The following table gathers calculated values of the band gap and ionisation energy for 9 single layers. All of them come from r2SCAN+D3(BJ) calculations carried out in VASP. The geometries used here come from an earlier relaxation with PBEsol.

```
crystal      band gap (eV)  ionisation energy (eV)
GeSn2Se4S2             0.8                   6.220
GeP                    2.0                   5.858
Sn3Se4S2               1.2                   6.349
GePb3I8                2.6                   6.346
Si3As2P                1.7                   5.623
Ge5SnSe8S4             0.4                   5.993
SnPb3I8                2.5                   6.115
Ge3Sn3Se8S4            0.6                   6.095
In2Te5                 1.3                   5.179
```

The band gap does not follow the ionisation energy in any recognisable way across this set. Although SnPb3I8 and Ge3Sn3Se8S4 share nearly the same ionisation energy (6.115 eV versus 6.095 eV), they differ clearly in band gap, at 2.5 eV and 0.6 eV. A useful split is between the 5 crystals that contain tin and the others. The mean ionisation energy is 6.154 eV for the former and 5.752 eV for the latter.